## Density of states near the Fermi level, formation energy and mean nearest-neighbour distance of crystals of space group R-3m

This page collects the calculated density of states near the Fermi level, formation energy and mean nearest-neighbour distance of 14 crystals of space group R-3m, obtained with PBEsol in VASP.

```
crystal    DOS within 0.2 eV of the Fermi level (states/eV per atom)  formation energy (eV/atom)  mean nearest-neighbour distance (Å)
KNdTe2                                                         1.678                     -1.3346                               3.2337
HoScSb2                                                        4.549                     -0.9410                               2.9547
Al4Te3                                                         0.370                     -0.1165                               2.8583
Ag4Au                                                          0.258                     -0.0189                               2.8557
Bi2P2Se3                                                       0.270                      0.0624                               2.7762
InAuSe2                                                        0.509                     -0.2193                               2.7614
CuRu3                                                          0.885                      0.1862                               2.6294
Zn3Ga2                                                         0.357                      0.1119                               2.6191
Pd3Bi2Se2                                                      0.468                     -0.3144                               2.6010
NiRuGe4                                                        0.483                     -0.1559                               2.4674
Mg2Ni3P                                                        0.510                     -0.5234                               2.4064
Ni2SeS                                                         0.639                     -0.2658                               2.3390
CoRuSi4                                                        0.345                     -0.4498                               2.3034
Zr2Hf2VN5                                                      0.404                     -1.7957                               2.2029
```

There is no clear link between mean nearest-neighbour distance and formation energy here. KNdTe2 tops the table in mean nearest-neighbour distance with 3.2337 Å, while Zr2Hf2VN5 is at the bottom with 2.2029 Å.